**Calculated outward shift of the neighbours, defect formation energy and maximum gap near the Fermi level of point defects in crystals that contain aluminium**

For 8 point defects in crystals that contain aluminium, the outward shift of the neighbours, defect formation energy and maximum gap near the Fermi level were calculated with PBE in VASP, and the results are collected in the table.

| crystal | crystal structure | defect | mean outward shift of neighbours (Å) | defect formation energy (eV) | max. gap near the Fermi level (eV) |
|---|---|---|---|---|---|
| AlIn2N3 | P3m1 | In-on-Al antisite (site 1 of 2), cell of 36 atoms | 0.221 | 2.147 | 0.260 |
| InAlN2 | Pmc2_1 | Al vacancy, cell of 31 atoms | 0.308 | 8.976 | 0.783 |
| Al2Ga3InN6 | P3m1 | In-on-Ga antisite (site 2 of 3), cell of 36 atoms | 0.157 | 1.433 | 0.917 |
| Al2AsP | P-4m2 | As-on-P antisite, cell of 32 atoms | 0.067 | 0.273 | 1.287 |
| MgZnAl4O8 | F-43m | O vacancy (next to 3 Al and 1 Mg), cell of 27 atoms | −0.047 | 6.619 | 2.295 |
| GaAlN2 | P3m1 | Ga-on-Al antisite (site 2 of 3), cell of 48 atoms | 0.050 | 1.866 | 2.503 |
| AlBN2 | P-4m2 | Al-on-B antisite, cell of 32 atoms | 0.220 | −1.136 | 3.067 |
| AlGa3O6 | R3 | Al-on-Ga antisite (site 1 of 3), cell of 40 atoms | −0.059 | −2.881 | 3.078 |

As a rule, a larger maximum gap near the Fermi level goes with a smaller outward shift of the neighbours, though the pattern is not strict. The trend does not hold everywhere. Compared with the As-on-P antisite in Al2AsP, the Al-on-B antisite in AlBN2 has a larger maximum gap near the Fermi level (3.067 eV against 1.287 eV), but its outward shift of the neighbours is larger (0.220 Å against 0.067 Å). Of the crystals listed, 3 contain indium. Their mean maximum gap near the Fermi level is 0.653 eV, while that of the others is 2.446 eV.

These are neutral defects, and the stated energies correspond to exchanging atoms with the pure elements.